The net spin moment per atom and volume per atom of crystals of four elements

The table lists the net spin moment per atom and volume per atom of 15 crystals of four elements, all calculated with PBEsol in VASP.

| crystal | structure | net moment per atom (μB) | volume per atom (Å³) |
|---|---|---|---|
| HfTiMn2O6 | R3 | 0.0 | 11.1 |
| VCrSiC | R3m | 0.1 | 10.8 |
| Na2NiGeO4 | P-3m1 | 0.1 | 12.7 |
| ZrHfV2S8 | P1 | 0.2 | 17.4 |
| Ca3HfCrO7 | I4mm | 0.2 | 12.5 |
| CoCuRh4O8 | F-43m | 0.3 | 10.8 |
| TaGaCu4O8 | I-4m2 | 0.3 | 11.4 |
| Ca2LuRuO6 | C2/m | 0.3 | 12.5 |
| TiTa2Cr2C5 | I4/mmm | 0.3 | 9.9 |
| Na2CrNiF7 | Imma | 0.5 | 12.2 |
| Y2MnCo2Ni | Pmma | 0.5 | 14.9 |
| SrMn2PbO6 | Fm-3m | 0.6 | 11.0 |
| Cr3GaFe3Bi | Pm | 0.9 | 13.0 |
| Fe2Ni4PdPt | Pm | 1.1 | 11.9 |
| MnFeNiPt | P4/mmm | 1.8 | 12.5 |

For these crystals, the net spin moment per atom and the volume per atom appear unrelated.